Using CP2K 2026.2 and optB88-vdW, I worked out the band gaps of 10 crystals that contain mercury. The results are gathered in the table. All structures were first relaxed with r2SCAN, and the calculations start from those. Unlike the other values, the mean atomic mass comes straight from the chemical formula.

```json
[
  {"crystal": "Mg3Zn4HgS8 (R3m)", "band gap (eV)": 1.7, "mean atomic mass (u)": 49},
  {"crystal": "MgZn2HgS4 (Pm)", "band gap (eV)": 1.1, "mean atomic mass (u)": 60},
  {"crystal": "KHgS (C2/m)", "band gap (eV)": 1.0, "mean atomic mass (u)": 91},
  {"crystal": "MgZn4Hg3S8 (R3m)", "band gap (eV)": 0.8, "mean atomic mass (u)": 72},
  {"crystal": "ZnHgS2 (R3m)", "band gap (eV)": 0.3, "mean atomic mass (u)": 83},
  {"crystal": "ZnHgSeS (P3m1)", "band gap (eV)": 0.2, "mean atomic mass (u)": 94},
  {"crystal": "Y4InAgHg2 (R-3m)", "band gap (eV)": 0.0, "mean atomic mass (u)": 122},
  {"crystal": "YHg (CsCl type)", "band gap (eV)": 0.0, "mean atomic mass (u)": 145},
  {"crystal": "HgPtSi (half-Heusler)", "band gap (eV)": 0.0, "mean atomic mass (u)": 141},
  {"crystal": "HgPt3 (Cu3Au type)", "band gap (eV)": 0.0, "mean atomic mass (u)": 196}
]
```

The mean atomic mass and the band gap largely move against each other: the higher the one, the smaller the other, as a rule. The tendency does not hold for KHgS compared with MgZn4Hg3S8. Although the mean atomic mass of KHgS is higher (91 u against 72 u), its band gap, 1.0 eV, is larger than the 0.8 eV of MgZn4Hg3S8. Splitting the table in two, I get a mean band gap of 1.2 eV for the 3 crystals that contain magnesium and of 0.2 eV for the rest.